Computed band gaps across a set of crystals that contain selenium

This table reports the band gaps of 8 crystals that contain selenium, calculated with WC using GPAW with local orbitals. All crystal structures were relaxed beforehand with r2SCAN. No calculation is involved in the mean atomic mass, which follows from the composition given by the formula.

```
crystal     structure  band gap (eV)  mean atomic mass (u)
LiGaSe2         I-42d           2.09                  58.7
Zn3SeS2            Cm           1.57                  56.5
Mg6TeSe3S2       P3m1           1.15                  47.9
GaAgSe2         I-42d           0.25                  83.9
Zn6TeSe3S2       P3m1           0.25                  68.4
Cd6TeSe3S2       P3m1           0.00                  91.9
Hg6TeSe3S2       P3m1           0.00                 136.0
GaAuSe2         I-42d           0.00                 106.2
```

In most cases, a higher mean atomic mass goes together with a smaller band gap. One deviation concerns LiGaSe2 and Mg6TeSe3S2, where the mean atomic mass is higher for LiGaSe2 (58.7 u, compared with 47.9 u for Mg6TeSe3S2) but the band gap of LiGaSe2 (2.09 eV) is larger than that of Mg6TeSe3S2 (1.15 eV).